# Maximum shift of a host atom and gap between filled and empty levels for a set of point defects in crystals that contain silicon

r2SCAN calculations in the unnamed plane-wave code gave the maximum shift of a host atom and gap between filled and empty levels listed here for 16 point defects in crystals that contain silicon.

| crystal | crystal structure | defect | max. shift of a host atom (Å) | gap between filled and empty levels (eV) |
|---|---|---|---|---|
| SiGeO4 | C222_1 | Ge-on-Si antisite, cell of 24 atoms | 0.134 | 4.85 |
| Si3SnO8 | C2/m | O vacancy (next to 2 Si and 1 Sn), cell of 47 atoms | 0.434 | 3.90 |
| CaCdSi2O6 | C2/c | Cd-on-Ca antisite, cell of 40 atoms | 0.141 | 3.85 |
| MgSiO3 | R-3 | Si-on-Mg antisite, cell of 40 atoms | 0.239 | 3.23 |
| Si5GeC4 | I-4 | Ge-on-Si antisite (4-fold site), cell of 40 atoms | 0.077 | 1.19 |
| SiGe | zinc blende | Si-on-Ge antisite, cell of 32 atoms | 0.034 | 0.79 |
| ZnSiO3 | R-3 | Zn-on-Si antisite, cell of 40 atoms | 0.217 | 0.51 |
| LuScSi2O7 | C2 | Lu interstitial, cell of 34 atoms | 0.838 | 0.43 |
| WSi2 | P6_222 | F interstitial, cell of 28 atoms | 0.490 | 0.00 |
| Si7SnC8 | Pm | Si interstitial, cell of 33 atoms | 0.645 | 0.00 |
| SiGe6Sn5 | P31m | Sn vacancy (site 2 of 2), cell of 35 atoms | 2.473 | 0.00 |
| Si13Sn | R3 | Xe interstitial, cell of 43 atoms | 1.584 | 0.00 |
| Cd2SiGeO6 | R3 | H interstitial, cell of 41 atoms | 0.731 | 0.00 |
| SiBiTe3 | – | Si-on-Bi antisite, sheet, cell of 30 atoms | 0.260 | 0.00 |
| BaSi2 | P4_332 | Ag interstitial, cell of 49 atoms | 1.786 | 0.00 |
| SiGe2Sn | P-4m2 | Si vacancy, cell of 31 atoms | 0.334 | 0.00 |

The maximum shift of a host atom is largest for the Sn vacancy in SiGe6Sn5, at 2.473 Å, and smallest for the Si-on-Ge antisite in SiGe, at 0.034 Å. Broadly, gap between filled and empty levels and maximum shift of a host atom run opposite, so a larger gap between filled and empty levels usually means a smaller maximum shift of a host atom. The Lu interstitial in LuScSi2O7 goes against this: its gap between filled and empty levels is larger than that of the Si-on-Bi antisite in SiBiTe3 (0.43 eV against 0.00 eV), yet its maximum shift of a host atom is larger (0.838 Å against 0.260 Å). The O vacancy in Si3SnO8 and the Si-on-Ge antisite in SiGe form one more exception, as the O vacancy in Si3SnO8 has the larger gap between filled and empty levels of the two (3.90 eV and 0.79 eV) but a larger maximum shift of a host atom (0.434 Å and 0.034 Å).